**Distance to the site's neighbours and change in volume per atom for tin-doped crystals**

We calculated the distance to the site's neighbours and change in volume per atom for 13 tin-doped crystals with r2SCAN in GPAW, and the results are listed below.

<table>
<tr><th>crystal</th><th>crystal structure</th><th>defect</th><th>mean distance to neighbours (Å)</th><th>change in volume (%)</th></tr>
<tr><td>Ga3SbAs2</td><td>P3m1</td><td>Sn-doped, cell of 36 atoms</td><td>2.5753</td><td>−0.282</td></tr>
<tr><td>AlIn2Sb2As</td><td>P3m1</td><td>Sn-doped, cell of 24 atoms</td><td>2.7198</td><td>−0.263</td></tr>
<tr><td>BaAlGe</td><td>P-6m2</td><td>Sn-doped, +2.25% biaxial strain in the (0001) plane, cell of 24 atoms</td><td>2.7357</td><td>0.116</td></tr>
<tr><td>AlGaInSb3</td><td>Cm</td><td>Sn-doped, cell of 24 atoms</td><td>2.8719</td><td>0.976</td></tr>
<tr><td>Mo3Ge</td><td>Pm-3n</td><td>Sn-doped, cell of 32 atoms</td><td>2.8254</td><td>1.294</td></tr>
<tr><td>Si5C</td><td>P-6m2</td><td>Sn-doped, cell of 36 atoms</td><td>2.4721</td><td>1.806</td></tr>
<tr><td>Si3Ge4C</td><td>P3m1</td><td>Sn-doped, cell of 32 atoms</td><td>2.4870</td><td>1.939</td></tr>
<tr><td>GaIn2Te3</td><td>P-3m1</td><td>Sn-doped, cell of 24 atoms</td><td>3.1052</td><td>2.257</td></tr>
<tr><td>CaAlSi</td><td>P-6m2</td><td>Sn-doped, cell of 24 atoms</td><td>2.5628</td><td>2.282</td></tr>
<tr><td>Mg2Ge</td><td>antifluorite</td><td>Sn-doped, cell of 24 atoms</td><td>2.8425</td><td>2.370</td></tr>
<tr><td>AlGa3S6</td><td>R3</td><td>Sn-doped, cell of 30 atoms</td><td>2.6320</td><td>2.715</td></tr>
<tr><td>WMoSi3Ge</td><td>P4mm</td><td>Sn-doped, cell of 24 atoms</td><td>2.7470</td><td>2.869</td></tr>
<tr><td>SiGeO4</td><td>P-42_1m</td><td>Sn-doped, cell of 24 atoms</td><td>1.9930</td><td>3.728</td></tr>
</table>

In this table, the distance to the site's neighbours and the change in volume per atom are not related in any clear way. The largest distance to the site's neighbours belongs to Sn-doped GaIn2Te3 (3.1052 Å), and the smallest to Sn-doped SiGeO4 (1.9930 Å).

Sn-doped Ga3SbAs2 and Sn-doped CaAlSi have nearly the same distance to the site's neighbours (2.5753 Å and 2.5628 Å), but clearly different values of the change in volume per atom: −0.282 % and 2.282 %. Averaged over the 5 crystals that contain silicon, the distance to the site's neighbours is 2.4524 Å. Over all the others, it is 2.7885 Å.